Calculated with PET-OMat-S in UPET 0.3.1, the formation energy and maximum zone-centre phonon frequency without LO shift of 14 crystals of three elements are collected in the table below.

```
crystal             formation energy (eV/atom)  max. phonon at Γ, no LO shift (cm⁻¹)
ZnPbTe2 (P6_3mc)                       −0.3195                                161.99
SrMnPb2 (I4/mmm)                       −0.0546                                170.31
NiCu2Sn (Amm2)                         −0.0614                                230.03
Ni2CuAg (Heusler)                       0.2442                                232.74
Co2WMo (Cmmm)                           0.0382                                240.74
TaNbSe8 (P422)                         −0.5269                                251.10
Li3SbTe4 (Pm-3m)                       −0.3038                                265.46
Mn2Fe5Ni (Amm2)                         0.0809                                304.26
Al4CuIr (Cmmm)                         −0.3526                                387.56
ZrTiSi2 (Pmc2_1)                       −0.8199                                415.62
Ta3AlCo8 (C2/m)                        −0.2847                                417.95
ScTl3C3 (P6_3/mmc)                      1.0487                                511.09
ZrTa5C6 (P-3m1)                        −0.7045                                668.14
SbTe3H (R-3)                            0.2142                                689.08
```

Across these crystals, formation energy shows no clear dependence on maximum zone-centre phonon frequency without LO shift.